## Survey of minimum direct gaps in crystals that contain zinc

For this screening we calculated the minimum direct gaps of 12 crystals that contain zinc using WC as implemented in FLEUR, and the results are collected in the table. Before these calculations, all structures had been relaxed with PBE. The column with the mean atomic mass needs no calculation, since it follows from the chemical formula.

| crystal | structure | mean atomic mass (u) | minimum direct gap (eV) |
|---|---|---|---|
| ZnSiN2 | R-3m | 30 | 2.66 |
| ZnAl2S4 | spinel | 35 | 2.43 |
| MgZnO2 | C2/m | 30 | 2.15 |
| ZnS | P6_3mc | 49 | 1.89 |
| ZnS | zinc blende | 49 | 1.84 |
| Zn2SeS | Pmn2_1 | 60 | 1.26 |
| ZnSe | zinc blende | 72 | 0.98 |
| MgZn5O6 | P-4m2 | 37 | 0.86 |
| ZnPbTeSe | R3m | 120 | 0.84 |
| ZnSnN2 | R-3m | 53 | 0.58 |
| ZnO | zinc blende | 41 | 0.53 |
| Zn2TeSe | P3m1 | 84 | 0.32 |

At the top of the range, the minimum direct gap of ZnSiN2 is largest, at 2.66 eV. At the bottom sits Zn2TeSe, with 0.32 eV. The mean atomic mass and the minimum direct gap pull in opposite directions. A higher mean atomic mass usually means a smaller minimum direct gap. Compare Zn2SeS with ZnO: the mean atomic mass is higher for Zn2SeS (60 u against 41 u), while the minimum direct gap is larger (1.26 eV against 0.53 eV). No steady group trend appears in ZnO 0.53 eV, ZnS (zinc blende) 1.84 eV, ZnSe 0.98 eV. The minimum direct gap goes up at some steps and down at others. Splitting the table helps here: crystals that contain selenium (4 of them) average 0.85 eV in minimum direct gap, the remaining ones 1.62 eV.